### Crystals of space group P2/m that contain selenium: lattice parameter b, lattice parameter a and maximum atomic spin moment

Listed below are 17 crystals of space group P2/m that contain selenium together with their lattice parameter b, lattice parameter a and maximum atomic spin moment. The values come from rev-vdW-DF2 calculations performed in VASP.

```json
[
  {"crystal": "Zr2HfVSe8", "b (Å)": 3.673, "a (Å)": 6.359, "max. spin moment of an atom (μB)": 1.25},
  {"crystal": "ZrVSe4", "b (Å)": 3.574, "a (Å)": 6.019, "max. spin moment of an atom (μB)": 1.17},
  {"crystal": "Mn2TeSeS2", "b (Å)": 3.383, "a (Å)": 5.968, "max. spin moment of an atom (μB)": 2.79},
  {"crystal": "ZrCrSe4", "b (Å)": 3.643, "a (Å)": 5.967, "max. spin moment of an atom (μB)": 2.52},
  {"crystal": "NbCrSe4", "b (Å)": 3.479, "a (Å)": 5.919, "max. spin moment of an atom (μB)": 2.45},
  {"crystal": "Ti2VMoSe8", "b (Å)": 3.415, "a (Å)": 5.909, "max. spin moment of an atom (μB)": 0.60},
  {"crystal": "NbFeTe2Se2", "b (Å)": 3.514, "a (Å)": 5.904, "max. spin moment of an atom (μB)": 1.03},
  {"crystal": "NbCrSe2S2", "b (Å)": 3.399, "a (Å)": 5.791, "max. spin moment of an atom (μB)": 2.40},
  {"crystal": "VPtTe2Se2", "b (Å)": 3.667, "a (Å)": 5.778, "max. spin moment of an atom (μB)": 1.49},
  {"crystal": "VSnSe4", "b (Å)": 3.569, "a (Å)": 5.774, "max. spin moment of an atom (μB)": 0.70},
  {"crystal": "NbFeSe4", "b (Å)": 3.427, "a (Å)": 5.730, "max. spin moment of an atom (μB)": 0.84},
  {"crystal": "MnSeS", "b (Å)": 3.346, "a (Å)": 5.635, "max. spin moment of an atom (μB)": 2.74},
  {"crystal": "NbFeSe2S2", "b (Å)": 3.335, "a (Å)": 5.591, "max. spin moment of an atom (μB)": 0.77},
  {"crystal": "CrAsSe4", "b (Å)": 3.590, "a (Å)": 5.487, "max. spin moment of an atom (μB)": 2.29},
  {"crystal": "NbFeSe2O2", "b (Å)": 3.159, "a (Å)": 5.410, "max. spin moment of an atom (μB)": 2.85},
  {"crystal": "CrPtSe4", "b (Å)": 3.694, "a (Å)": 5.270, "max. spin moment of an atom (μB)": 2.67},
  {"crystal": "CrPt3Se8", "b (Å)": 3.740, "a (Å)": 5.109, "max. spin moment of an atom (μB)": 2.75}
]
```

Among the crystals listed, NbFeSe2O2 has the largest maximum atomic spin moment, at 2.85 μB, while Ti2VMoSe8 has the smallest, at 0.60 μB. The lattice parameters a and maximum atomic spin moments listed here do not follow each other in any evident way.